## Results for crystals that contain tellurium: elastic constant C13, mean nearest-neighbour distance, elastic constant C12 and Poisson's ratio

This table holds calculated elastic constant C13, mean nearest-neighbour distance, elastic constant C12 and Poisson's ratio for 13 crystals that contain tellurium. The calculations were done in CP2K 2026.2 at the LDA level.

| crystal | structure | C13 (GPa) | mean nearest-neighbour distance (Å) | C12 (GPa) | Poisson's ratio |
|---|---|---|---|---|---|
| CdPb2Te2S | P-3m1 | 44.48 | 2.954 | 40.45 | 0.314 |
| CdHgTeSe | P4/mmm | 42.16 | 2.901 | 62.51 | 0.322 |
| ZrTe2 | CdI2 type | 15.95 | 2.864 | 18.14 | 0.217 |
| Zn2Sn2TeSe3 | P4/mmm | 27.25 | 2.819 | 37.66 | 0.293 |
| AlSbTe2Se | R3m | 21.65 | 2.798 | 36.27 | 0.299 |
| Cd2HgTe3 | P3m1 | 31.51 | 2.794 | 35.99 | 0.355 |
| InTe | P6_3/mmc | 11.18 | 2.786 | 18.47 | 0.269 |
| Sc2Te2Se | R-3m | 15.71 | 2.783 | 18.47 | 0.216 |
| ZnPbTe2 | P6_3mc | 12.26 | 2.706 | 22.69 | 0.313 |
| CdHg2Te2S | P3m1 | 35.24 | 2.656 | 39.06 | 0.369 |
| Al2HgTe4 | P-42m | 26.61 | 2.655 | 38.76 | 0.295 |
| GaTe | P-6m2 | 11.83 | 2.529 | 23.32 | 0.241 |
| Zn2TeSe | I-42d | 50.60 | 2.476 | 50.20 | 0.301 |

The highest Poisson's ratio in the table belongs to CdHg2Te2S, at 0.369. The lowest belongs to Sc2Te2Se, at 0.216. There is a tendency for the elastic constant C12 to be higher when the Poisson's ratio is higher. The tendency does not hold for Cd2HgTe3 and Zn2TeSe. With 0.355 against 0.301, Cd2HgTe3 has the higher Poisson's ratio, but with 35.99 GPa against 50.20 GPa, its elastic constant C12 is lower. Compare CdPb2Te2S and ZnPbTe2. Their Poisson's ratio is close (0.314 against 0.313), their elastic constant C12 is not (40.45 GPa against 22.69 GPa).

It should be remembered that not all of these crystals need be makeable. The calculations do not decide this, and some exist only on paper.